### Data set of crystals that contain aluminium: formation energy and mean nearest-neighbour distance

Each row of the table is one of 16 crystals that contain aluminium, and the columns give its formation energy and mean nearest-neighbour distance. The numbers were calculated in VASP with PBE.

```
crystal         structure  formation energy (eV/atom)  mean nearest-neighbour distance (Å)
SrHfAl2O6             R32                       -3.00                               1.9724
Rb2Al2Bi2O7         P-3m1                       -2.05                               2.0311
Zn3Al2GaIn3O12         Cm                       -1.90                               1.9754
Al4NiPt3               R3                       -0.94                               2.5329
Al4Ga3BN8              Pm                       -0.90                               1.8262
Ti12AlIn3N4         Im-3m                       -0.89                               2.2634
AlGaAsP                Cm                       -0.45                               2.4119
Ca4AlBi              P4mm                       -0.40                               3.2231
AlInCu2Pt2          P-6m2                       -0.37                               2.5636
Ta3AlCo8             C2/m                       -0.30                               2.4808
Al3Ga3Sb4As2           Pm                       -0.21                               2.5871
Ti4AlW2Sn            R-3m                       -0.21                               2.7377
AlGa4In2AuSb8          Cm                       -0.10                               2.7122
Al9CuAg2           P4/mmm                        0.01                               2.8139
AlInSbN               R3m                        0.02                               2.1747
AlPb2              I4/mmm                        0.17                               3.1526
```

The formation energy ranges from -3.00 eV/atom for SrHfAl2O6 to 0.17 eV/atom for AlPb2. As a rule, the formation energy is higher where the mean nearest-neighbour distance is larger. This is a tendency, not a strict law. Ca4AlBi and AlInSbN are an example where the tendency fails: the mean nearest-neighbour distance of Ca4AlBi is larger (3.2231 Å against 2.1747 Å), and still its formation energy, -0.40 eV/atom, is lower than the 0.02 eV/atom found for AlInSbN. The mean formation energy is -2.32 eV/atom among the 3 crystals that contain oxygen and -0.35 eV/atom among the others.